**Data for crystals of space group P6_3/m: calculated density and formation energy**

We calculated the density and formation energy of 16 crystals of space group P6_3/m with r2SCAN. The calculations were run in VASP, and the results are collected in the table below.

\begin{tabular}{lrr}
\hline
crystal & density (g/cm³) & formation energy (eV/atom) \\
\hline
Si3Sb4 & 4.18 & 0.429 \\
Sn3P4 & 3.86 & 0.244 \\
Ge3As4 & 4.55 & 0.216 \\
Sn3N4 & 5.86 & 0.172 \\
Sn3As4 & 4.73 & 0.145 \\
Sb3Te4 & 5.99 & 0.059 \\
Hf3Ru2 & 12.56 & -0.256 \\
InMo3Te3 & 7.10 & -0.293 \\
Lu3Ru2 & 10.92 & -0.331 \\
Ta3Te4 & 9.53 & -0.340 \\
V3Te4 & 6.70 & -0.340 \\
Nb3Te4 & 7.08 & -0.561 \\
Sr3CrN3 & 4.32 & -0.982 \\
CaMg2S3O12 & 2.85 & -2.260 \\
SiP2O7 & 2.90 & -2.560 \\
LaCl3 & 3.79 & -2.785 \\
\hline
\end{tabular}

The formation energy does not follow the density in any clear way across the crystals listed.